Using LDA in CP2K, we obtain the effective electron mass, effective hole mass and band gap of 18 crystals that contain sulfur. The table below lists the results. The calculations start from crystal structures relaxed with r2SCAN. The mean atomic mass is given by the formula and is not a calculated result. As is usual for LDA, the calculated band gaps fall short of measured ones.

```
crystal              electron mass (mₑ)  hole mass (mₑ)  band gap (eV)  mean atomic mass (u)
Cd6Te5S (P-4m2)                   0.042           0.113          0.414                   112
Cd2SeS (I2_12_12_1)               0.054           0.149          0.482                    84
Zn6Te5S (P-4m2)                   0.085           0.189          1.013                    89
CdS (P3m1)                        0.089           0.231          0.777                    72
Zn5Se2S3 (Cm)                     0.121           0.275          1.430                    58
MgCd7Se2S6 (P3m1)                 0.085           0.279          0.536                    73
ZnS (P6_3mc)                      0.153           0.359          1.880                    49
Zn5TeS4 (I-4m2)                   0.128           0.458          0.889                    58
Mg5ZnTeSe3S2 (Pm)                 0.170           0.463          1.270                    51
Zn3SiGe2C3S3 (P31c)               0.339           0.509          1.380                    42
Al2CdS2O2 (Imma)                  0.256           0.539          0.940                    37
Ag5PS4 (Cmc2_1)                   0.235           0.694          0.635                    70
Al4Cd2S7O (R3m)                   0.210           0.774          0.765                    41
Al2CdSO3 (R-3m)                   0.255           0.970          1.536                    35
Mn2SeSO8 (Amm2)                   1.271           1.192          0.860                    29
MnSO4 (Cmcm)                      1.811           1.261          1.444                    25
GaBiTeS2 (Imm2)                   0.787           1.343          0.796                    94
CdSO4 (Cmcm)                      0.424           3.256          2.944                    35
```

Crystals with a larger effective hole mass tend to have a larger effective electron mass as well, though the relation is not strict. Al4Cd2S7O and Zn3SiGe2C3S3 go against this tendency: Al4Cd2S7O has the larger effective hole mass (0.774 mₑ against 0.509 mₑ), yet its effective electron mass is smaller (0.210 mₑ against 0.339 mₑ). CdSO4 and Mn2SeSO8 form a further exception: CdSO4 has the larger effective hole mass (3.256 mₑ against 1.192 mₑ), yet its effective electron mass of 0.424 mₑ is smaller than the 1.271 mₑ of Mn2SeSO8. The 6 crystals that contain oxygen have a mean effective hole mass of 1.332 mₑ, the others a mean of 0.422 mₑ. The effective hole mass is largest for CdSO4, at 3.256 mₑ, and smallest for Cd6Te5S, at 0.113 mₑ.